# Electron affinity and band gap in a set of sheets that contain tin

We calculated the electron affinity and band gap of 7 sheets that contain tin with optB88-vdW, using VASP 6.6.1, and the results are collected in the table. The crystal structures were relaxed beforehand with PBE+D3(BJ).

```json
[
  {"crystal": "HfSn2Se6", "form": "2 layers", "electron affinity (eV)": 5.8, "band gap (eV)": 0.25},
  {"crystal": "GeSnSe4", "form": "single layer", "electron affinity (eV)": 5.8, "band gap (eV)": 0.19},
  {"crystal": "SnPbI6", "form": "2 layers", "electron affinity (eV)": 5.6, "band gap (eV)": 0.68},
  {"crystal": "SnSeS", "form": "5 layers", "electron affinity (eV)": 5.6, "band gap (eV)": 0.70},
  {"crystal": "PtSnS4", "form": "3 layers", "electron affinity (eV)": 5.4, "band gap (eV)": 0.86},
  {"crystal": "PtSnSe4", "form": "single layer", "electron affinity (eV)": 4.9, "band gap (eV)": 0.78},
  {"crystal": "SnO", "form": "4 layers", "electron affinity (eV)": 3.6, "band gap (eV)": 1.59}
]
```

As a rule, though not a strict one, the crystals with a larger band gap are those with a smaller electron affinity. One exception is PtSnS4 compared with PtSnSe4. Although the band gap of PtSnS4 is larger, at 0.86 eV against 0.78 eV, its electron affinity of 5.4 eV is larger than the 4.9 eV of PtSnSe4. Grouping by whether they contain selenium, we find a mean electron affinity of 5.5 eV for the 4 that do and 4.9 eV for those that do not.